# Crystals of space group Fd-3m that contain oxygen: lattice parameter a, formation energy and band gap

Below are 8 crystals of space group Fd-3m that contain oxygen. For each, lattice parameter a, formation energy and band gap were calculated with PBE, using GPAW 26.7.0.

| crystal | a (Å) | formation energy (eV/atom) | band gap (eV) |
|---|---|---|---|
| CsCr2O6 | 9.86 | -1.610 | 0.0 |
| Y2Zr2O7 | 10.52 | -3.494 | 2.9 |
| Y2Ti2O7 | 10.15 | -3.329 | 2.8 |
| CsW2O6 | 10.43 | -2.158 | 0.0 |
| Sr2Ta2O7 | 10.74 | -2.982 | 1.7 |
| CsMo2O6 | 10.39 | -1.995 | 0.0 |
| FeO2 | 8.01 | -1.076 | 0.0 |
| Ta2Zn2O7 | 10.29 | -2.131 | 1.7 |

The lattice parameter a is largest for Sr2Ta2O7 (10.74 Å) and smallest for FeO2 (8.01 Å). Sorted by lattice parameter a, the crystals show a mostly falling formation energy. A crystal with a larger lattice parameter a usually has a lower formation energy. CsW2O6 does not follow this. Its lattice parameter a is larger than that of Y2Ti2O7, 10.43 Å against 10.15 Å. Yet its formation energy is higher: -2.158 eV/atom against -3.329 eV/atom. In the series CsCr2O6 9.86 Å, CsMo2O6 10.39 Å, CsW2O6 10.43 Å, one element changes down its group. The lattice parameter a rises at every step. Y2Zr2O7 and CsW2O6 almost match in lattice parameter a (10.52 Å, 10.43 Å). In formation energy they differ clearly (-3.494 eV/atom, -2.158 eV/atom). With PBE, calculated band gaps are usually too small compared with measurement.